Calculated mean nearest-neighbour distance and band gap of crystals of space group Cc

Calculations with PBE, carried out in VASP, gave the mean nearest-neighbour distance and band gap of 13 crystals of space group Cc shown in the table.

| crystal | mean nearest-neighbour distance (Å) | band gap (eV) |
|---|---|---|
| ScAlO3 | 1.8183 | 4.16 |
| YNbZn2O6 | 1.9709 | 3.32 |
| Mg2HfGeO6 | 1.8817 | 3.11 |
| Na2In2GeS6 | 2.4308 | 2.26 |
| HfWO5 | 1.8665 | 2.25 |
| Ti2N2O | 1.8880 | 1.45 |
| Cu3I2Br | 2.5520 | 0.89 |
| YInTe3 | 2.8531 | 0.62 |
| InAgTeS | 2.6124 | 0.15 |
| ZnPdIr2B2 | 2.1891 | 0.00 |
| InAuSn3 | 2.9039 | 0.00 |
| In2SbAs | 2.7334 | 0.00 |
| KFeSeS | 2.5103 | 0.00 |

With 2.9039 Å, InAuSn3 showed the largest mean nearest-neighbour distance of all entries. At the other end, the mean nearest-neighbour distance of ScAlO3 was 1.8183 Å. A tendency was seen for the band gap to be smaller in crystals with a larger mean nearest-neighbour distance. An exception was YInTe3, whose mean nearest-neighbour distance of 2.8531 Å exceeded the 2.1891 Å of ZnPdIr2B2, while its band gap of 0.62 eV was larger than the 0.00 eV of ZnPdIr2B2. An additional deviation was observed between YNbZn2O6 and HfWO5. Compared with HfWO5, YNbZn2O6 showed a larger mean nearest-neighbour distance (1.9709 Å against 1.8665 Å), while its band gap was larger (3.32 eV against 2.25 eV).